With PBE in the unnamed code, the mean nearest-neighbour distance, degree of spin polarisation near the Fermi level and maximum atomic spin moment were calculated for 7 crystals of space group C2/m, and the table collects the results. Unlike the other columns, the mean atomic mass is fixed by the formula alone.

| crystal | mean nearest-neighbour distance (Å) | degree of spin polarisation (%) | mean atomic mass (u) | max. spin moment of an atom (μB) |
|---|---|---|---|---|
| Cr3Te4 | 2.75 | 89 | 95 | 3.38 |
| HfRuSn2O6 | 2.10 | 84 | 61 | 0.99 |
| Cr3Se4 | 2.55 | 76 | 67 | 3.25 |
| Na2CoRuO4 | 2.13 | 73 | 34 | 2.58 |
| Fe3Ni4 | 2.48 | 65 | 57 | 2.67 |
| CoNiPd2O4 | 1.94 | 45 | 49 | 0.73 |
| Cr3S4 | 2.40 | 12 | 41 | 2.91 |

The mean atomic mass and the degree of spin polarisation near the Fermi level tend to increase together across the table. An exception is CoNiPd2O4: its mean atomic mass is higher than that of Na2CoRuO4 (49 u against 34 u), yet its degree of spin polarisation near the Fermi level is lower (45 % against 73 %). Along the series Cr3S4 12 %, Cr3Se4 76 %, Cr3Te4 89 %, in which one element moves down its group, the degree of spin polarisation near the Fermi level rises at every step.